### Survey of formation energies across crystals that contain phosphorus

We consider 11 crystals that contain phosphorus. Their formation energies were computed in VASP at the PBE level and are listed below. Unlike the other columns, the mean atomic mass requires no calculation. The formula determines it.

```
crystal     structure  formation energy (eV/atom)  mean atomic mass (u)
AlPO4             I-4                      −2.674                    20
Er4Co2P5        P-3m1                      −1.300                    86
Zr9Ni2P4       P4/mbm                      −1.008                    71
Pr6Ni6P17       I-43m                      −0.885                    59
Dy6Co6P17       I-43m                      −0.801                    64
Fe3Ni3AsP2         Pm                      −0.389                    53
Ga6Sb2AsP3         C2                      −0.265                    69
Ga4P3N           P3m1                      −0.255                    48
In2AsP          P2_13                      −0.108                    84
CoCuP           P-62m                      −0.070                    51
InPN2            P3m1                       0.412                    43
```

The formation energy reaches its maximum for InPN2 and its minimum for AlPO4. The two values are 0.412 eV/atom and −2.674 eV/atom. For these crystals, the mean atomic mass and the formation energy appear to be unrelated.